### Computed outward shift of the neighbours, defect formation energy and maximum shift of a host atom for a set of point defects in crystals that contain antimony

The table lists the outward shift of the neighbours, defect formation energy and maximum shift of a host atom of 14 point defects in crystals that contain antimony. We calculate all values with SevenNet-0+D3(BJ) in SevenNet.

```
crystal,crystal structure,defect,mean outward shift of neighbours (Å),defect formation energy (eV),max. shift of a host atom (Å)
Li2TaSbO6,R3,"O vacancy (site 2 of 2), cell of 39 atoms",0.08,4.1,0.847
Al5SbAs3P,Cm,"Al vacancy (next to 2 As and 2 P), cell of 29 atoms",-0.24,2.7,0.315
Al2GaSb3,P3m1,"Sb vacancy (next to 1 Al and 3 Ga), cell of 23 atoms",-0.48,2.1,1.069
AlIn2SbAs2,P3m1,"In vacancy (next to 4 As), cell of 23 atoms",-0.36,1.9,0.367
BiSbTe3,–,"Bi vacancy, sheet, cell of 19 atoms",0.11,1.4,1.791
BiSbSe3,R3m,"Se vacancy (next to 3 Bi), cell of 34 atoms",0.04,1.3,0.186
GaSb,zinc blende,"Ga vacancy, cell of 31 atoms",-0.32,1.1,0.319
Al2SbAs,P3m1,"Al vacancy (next to 1 As and 3 Sb), cell of 35 atoms",-0.31,1.1,0.353
Ga3SbAs2,P3m1,"Ga vacancy (site 2 of 6), cell of 35 atoms",-0.36,0.9,0.367
Sb2Te3,–,"Sb vacancy, sheet, cell of 34 atoms",-0.18,0.9,0.233
KCdSb,P4/nmm,"Cd vacancy, cell of 23 atoms",0.00,0.8,0.172
GaInSb2,P3m1,"Sb-on-In antisite, cell of 36 atoms",0.07,0.7,0.100
Sb2Te2Se,R3m,"Sb-on-Te antisite (3-fold site), cell of 35 atoms",-0.09,0.4,0.128
BiSb3Te5Se,R3m,"Bi-on-Sb antisite (site 3 of 3), cell of 30 atoms",0.04,-0.3,0.061
```

A larger maximum shift of a host atom mostly goes with a higher defect formation energy in this set. One exception is the Ga vacancy in Ga3SbAs2: its maximum shift of a host atom is larger than that of the Al vacancy in Al5SbAs3P (0.367 Å against 0.315 Å), yet its defect formation energy is lower (0.9 eV against 2.7 eV). With 1.791 Å, the Bi vacancy in BiSbTe3 reaches the largest maximum shift of a host atom of the set. The Bi-on-Sb antisite in BiSb3Te5Se marks the other end with 0.061 Å. The defects carry no charge, and we compute their energies with the pure elements as the reservoir for exchanged atoms.